Crystals that contain arsenic: elastic constant C13, mean nearest-neighbour distance and maximum zone-centre phonon frequency without LO shift

The table lists the elastic constant C13, mean nearest-neighbour distance and maximum zone-centre phonon frequency without LO shift of 11 crystals that contain arsenic, calculated with PBEsol in VASP.

```
crystal             C13 (GPa)  mean nearest-neighbour distance (Å)  max. phonon at Γ, no LO shift (cm⁻¹)
ZnSiAsP (P3m1)          28.89                                 2.28                                 507.2
Al5SbAs2P2 (I-4m2)      55.21                                 2.44                                 427.4
MgZn2AsP (P3m1)         34.33                                 2.51                                 263.3
WAs (I4_1md)           171.27                                 2.55                                 279.6
In4SbAs2P (R3m)         31.28                                 2.63                                 301.4
AlIn2Sb2As (I-4m2)      38.50                                 2.67                                 315.7
MgCd2AsP (P3m1)         36.33                                 2.69                                 218.6
In5Sb3As2 (R3m)         27.74                                 2.72                                 205.3
BaCd2AsP (P4mm)         28.50                                 2.75                                 280.4
K4ZnAs2 (R-3m)           7.24                                 2.90                                 324.0
NaSr2AsI2 (P-6m2)       11.07                                 3.17                                 185.3
```

Among the listed crystals, the elastic constant C13 is highest for WAs (171.27 GPa) and lowest for K4ZnAs2 (7.24 GPa). With some exceptions, the crystals with a larger mean nearest-neighbour distance are those with a lower elastic constant C13. An exception is AlIn2Sb2As: its mean nearest-neighbour distance is larger than that of ZnSiAsP (2.67 Å against 2.28 Å), yet its elastic constant C13 is higher (38.50 GPa against 28.89 GPa). Likewise, the mean nearest-neighbour distance of MgCd2AsP (2.69 Å) is larger than that of In4SbAs2P (2.63 Å), while the elastic constant C13 of MgCd2AsP (36.33 GPa) is higher than that of In4SbAs2P (31.28 GPa).